# Crystals of space group Pm and their density and volume per atom

Calculations with VASP at the PBE+D3(BJ) level furnish the density and volume per atom of the 18 crystals of space group Pm collected in the following table. The mean atomic mass requires no calculation, being determined by the composition.

| crystal | density (g/cm³) | volume per atom (Å³) | mean atomic mass (u) |
|---|---|---|---|
| TaRe2WTe8 | 9.9 | 24.6 | 146.50 |
| W4Te5Se3 | 9.7 | 23.0 | 134.19 |
| NbWMo2Te8 | 8.4 | 24.4 | 124.12 |
| WMoTe3Se | 8.8 | 23.3 | 123.59 |
| Bi2As2Te3Se3 | 7.1 | 27.8 | 118.75 |
| Hf4Te2Se5S | 7.7 | 25.0 | 116.34 |
| Bi4Sb4TeSe11 | 7.0 | 27.7 | 115.96 |
| Cd3HgSe4 | 6.1 | 28.9 | 106.71 |
| Bi2Sb2Se3S3 | 6.4 | 25.9 | 99.46 |
| ZrSn3Te2Se6 | 6.1 | 26.9 | 98.03 |
| Ti2W2Se7S | 7.2 | 20.1 | 87.36 |
| YTaSe5S | 6.5 | 22.2 | 87.10 |
| PtSn3Se3S5 | 5.9 | 22.3 | 79.04 |
| Zr3VSe6S2 | 5.3 | 22.4 | 71.88 |
| Zr2Sn2Se3S5 | 4.8 | 23.5 | 68.09 |
| AlGa2BAs4 | 4.9 | 20.3 | 59.62 |
| VAlSe2S2 | 4.4 | 19.0 | 50.00 |
| Al3B5N8 | 2.6 | 9.7 | 15.44 |

A higher mean atomic mass tends to accompany a higher density in this table. Compare Cd3HgSe4 with Ti2W2Se7S. With 106.71 u against 87.36 u, Cd3HgSe4 has a higher mean atomic mass, yet its density of 6.1 g/cm³ is lower than the 7.2 g/cm³ of Ti2W2Se7S. Although its atoms are heavier, Cd3HgSe4 is less dense than Ti2W2Se7S. This follows entirely from the volume per atom, which is 28.9 Å³ for Cd3HgSe4 but only 20.1 Å³ for Ti2W2Se7S. A mean density of 4.0 g/cm³ is found for the 3 crystals that contain aluminium, and one of 7.1 g/cm³ for the remaining crystals. At 9.9 g/cm³, the density of TaRe2WTe8 is the highest in the table, whereas that of Al3B5N8, at 2.6 g/cm³, is the lowest.